Calculations with rev-vdW-DF2, carried out in VASP, yielded the volume per atom and formation energy of the 10 crystals of three elements shown in the table.

| crystal | structure | volume per atom (Å³) | formation energy (eV/atom) |
|---|---|---|---|
| Bi4As2Se3 | P-3m1 | 28.161 | -0.199 |
| ReSnS4 | P-6m2 | 20.120 | -0.263 |
| MoTeS | R3m | 21.018 | -0.597 |
| TaTeS | P-6m2 | 22.461 | -0.702 |
| Zn3In2S6 | P3m1 | 21.728 | -0.731 |
| NbSnS4 | C2/m | 21.605 | -0.785 |
| Mo2TeS3 | P-3m1 | 19.583 | -0.786 |
| NbW3S8 | Pm | 18.433 | -0.863 |
| ZrPdS4 | P2/m | 20.091 | -0.934 |
| GePbO2 | Cm | 17.525 | -1.183 |

A higher formation energy is in general accompanied by a larger volume per atom. One departure is seen for ReSnS4, whose formation energy of -0.263 eV/atom is higher than the -0.731 eV/atom of Zn3In2S6, while its volume per atom of 20.120 Å³ is smaller than the 21.728 Å³ of Zn3In2S6. Among the crystals listed, Bi4As2Se3 has the highest formation energy, at -0.199 eV/atom, and GePbO2 the lowest, at -1.183 eV/atom.